Point defects in crystals that contain sulfur compared by defect formation energy, gap between filled and empty levels and maximum shift of a host atom

Collected below are 9 point defects in crystals that contain sulfur and their defect formation energy, gap between filled and empty levels and maximum shift of a host atom, each value the result of a PBE+D3(BJ) calculation in VASP.

| crystal | crystal structure | defect | defect formation energy (eV) | gap between filled and empty levels (eV) | max. shift of a host atom (Å) |
|---|---|---|---|---|---|
| HfS2 | CdI2 type | Hf vacancy, cell of 26 atoms | 2.190 | 1.090 | 0.84 |
| WMoSe2S2 | P3m1 | W-on-Mo antisite, cell of 24 atoms | 0.262 | 0.740 | 0.01 |
| W2MoSe2S4 | P3m1 | Mo-on-W antisite (site 1 of 2), cell of 36 atoms | -0.302 | 0.693 | 0.01 |
| GaIn3Se3S | P3m1 | Se-on-S antisite, cell of 32 atoms | 0.228 | 0.379 | 0.03 |
| ZrS2 | CdI2 type | Cu interstitial, −4.5% biaxial strain in the (0001) plane, cell of 28 atoms | -0.342 | 0.000 | 0.12 |
| Sn2Se3S | Pm | Sn-on-S antisite, cell of 24 atoms | 1.293 | 0.000 | 0.61 |
| WSeS | P-3m1 | Cu interstitial, +1.5% biaxial strain in the (0001) plane, cell of 25 atoms | 1.723 | 0.000 | 0.09 |
| Ga2SeS | P6_3mc | Se-on-Ga antisite (next to 1 Ga and 3 Se), −1.5% biaxial strain in the (0001) plane, cell of 32 atoms | 2.385 | 0.000 | 1.16 |
| Hf2Sn2Se5S3 | Pm | Se vacancy (site 4 of 5), cell of 23 atoms | 1.919 | 0.000 | 0.39 |

- Among the 3 crystals that contain tungsten, the mean maximum shift of a host atom is 0.04 Å. For all the others it is 0.53 Å.
- Where the maximum shift of a host atom is larger, the defect formation energy is mostly higher too.
- Not every pair fits. With a maximum shift of a host atom of 0.12 Å, the Cu interstitial in ZrS2 is ahead of the W-on-Mo antisite in WMoSe2S2 at 0.01 Å, but its defect formation energy of -0.342 eV is lower than the 0.262 eV of the W-on-Mo antisite in WMoSe2S2.

In these figures, the defects carry no charge, and atoms are exchanged with the pure elements.